Calculated values of elastic constant C12, elastic constant C44, maximum zone-centre phonon frequency without LO shift and Young's modulus across crystals that contain germanium

For 17 crystals that contain germanium, we calculated the elastic constant C12, elastic constant C44, maximum zone-centre phonon frequency without LO shift and Young's modulus with SevenNet-l3i5, using SevenNet 0.13.0, and the results are collected in the table below.

```
crystal,structure,C12 (GPa),C44 (GPa),"max. phonon at Γ, no LO shift (cm⁻¹)",Young's modulus (GPa)
ZnGeH6,R-3,10.8,15.3,1560.90,35
GeSnC14,P-4m2,57.9,231.7,1067.34,426
GeCO4,I-4,-2.0,46.3,943.69,91
Cd4SiGeO8,P3m1,79.9,35.5,864.04,61
Ba2HfGeO6,P4/mmm,88.3,106.5,638.34,247
GeSnN2,R-3m,155.8,48.1,546.61,158
Nb3Co3Si2Ge,P-6,147.2,105.6,428.96,194
CeNi2SiGe,I4mm,69.9,49.2,326.91,122
CoIrSi2Ge2,R-3m,126.5,25.9,317.03,54
Al2Ni9Ge,P4/mmm,165.9,104.4,313.37,198
SiGeSn2,R3m,39.6,18.9,312.04,50
Mn6GeSn,P4/mmm,35.5,89.2,269.42,149
CaCdGeP2,P6_3mc,30.5,9.6,266.29,37
La3ScGe3,P-6m2,59.4,37.5,226.63,58
Al2Pt9Ge,P-3m1,173.0,53.9,224.56,170
Ge3Sn3As8,R3,19.2,5.7,216.63,17
In2AuPtGe2,R-3m,61.5,8.9,141.69,29
```

The highest elastic constant C44 in the table belongs to GeSnC14 (231.7 GPa), and the lowest belongs to Ge3Sn3As8 (5.7 GPa). In general, the Young's modulus is higher where the elastic constant C44 is higher, although the trend is not strict. The trend does not hold for ZnGeH6 and CaCdGeP2. Although the elastic constant C44 of ZnGeH6, 15.3 GPa, is higher than that of CaCdGeP2, 9.6 GPa, its Young's modulus is lower, at 35 GPa against 37 GPa.